### Calculated electronic permittivity and Poisson's ratio for crystals that contain potassium

The table lists electronic permittivity and Poisson's ratio for 9 crystals that contain potassium. All values were calculated with PBEsol in VASP 6.6.1.

| crystal | structure | electronic relative permittivity | Poisson's ratio |
|---|---|---|---|
| KCdF3 | cubic perovskite | 2.34 | 0.3422 |
| CsKPdF6 | F-43m | 2.34 | 0.3235 |
| K4SnS4 | P-43m | 3.70 | 0.2929 |
| K2PtH4 | I4/mmm | 2.96 | 0.2864 |
| K4HI3 | Pm-3m | 2.92 | 0.2754 |
| KLi3I4 | Pm-3m | 3.78 | 0.2649 |
| KLi2Sb | Heusler | 8.29 | 0.2467 |
| K2IBrO6 | R3m | 3.49 | 0.2251 |
| K2ZnH4 | I4/mmm | 4.73 | 0.2062 |

Poisson's ratio and electronic permittivity tend to move in opposite directions. Where the Poisson's ratio is higher, the electronic permittivity is mostly lower. One exception is K4SnS4 compared with K4HI3. The Poisson's ratio of K4SnS4 is higher (0.2929 against 0.2754). Its electronic permittivity, 3.70, is still higher than the 2.92 of K4HI3. Of all the crystals here, KCdF3 has the highest Poisson's ratio. Its value is 0.3422. The lowest Poisson's ratio is that of K2ZnH4, 0.2062.